The table below lists the density of states near the Fermi level, mean nearest-neighbour distance and density of 9 crystals that contain zinc, as calculated with revPBE in SIESTA 5.4.2. The column of mean atomic masses is derived from the formulas and not from the calculations.

| crystal | structure | DOS within 0.2 eV of the Fermi level (states/eV per atom) | mean nearest-neighbour distance (Å) | density (g/cm³) | mean atomic mass (u) |
|---|---|---|---|---|---|
| Zn2InN | Cmcm | 0.227 | 2.307 | 6.22 | 64.9 |
| ZnCu | CsCl type | 0.249 | 2.571 | 8.18 | 64.5 |
| Sr2ZnPdSi6 | Cm | 0.250 | 2.653 | 4.36 | 51.6 |
| LiZn | CsCl type | 0.306 | 2.667 | 4.11 | 36.2 |
| Zn2PbSb | Pm | 0.396 | 2.829 | 7.97 | 114.9 |
| Zn2PbBi | Pm | 0.409 | 2.853 | 9.05 | 136.7 |
| TaZn2 | cubic Laves | 0.431 | 2.674 | 11.33 | 103.9 |
| MnZn | CsCl type | 0.723 | 2.642 | 7.03 | 60.2 |
| YZnIn | Imma | 0.824 | 3.016 | 6.48 | 89.7 |

A higher density of states near the Fermi level is generally accompanied by a larger mean nearest-neighbour distance in this table. The tendency does not hold in every case. Compare MnZn and Zn2PbSb: the former has the higher density of states near the Fermi level (0.723 states/eV per atom against 0.396 states/eV per atom), but its mean nearest-neighbour distance is smaller (2.642 Å against 2.829 Å).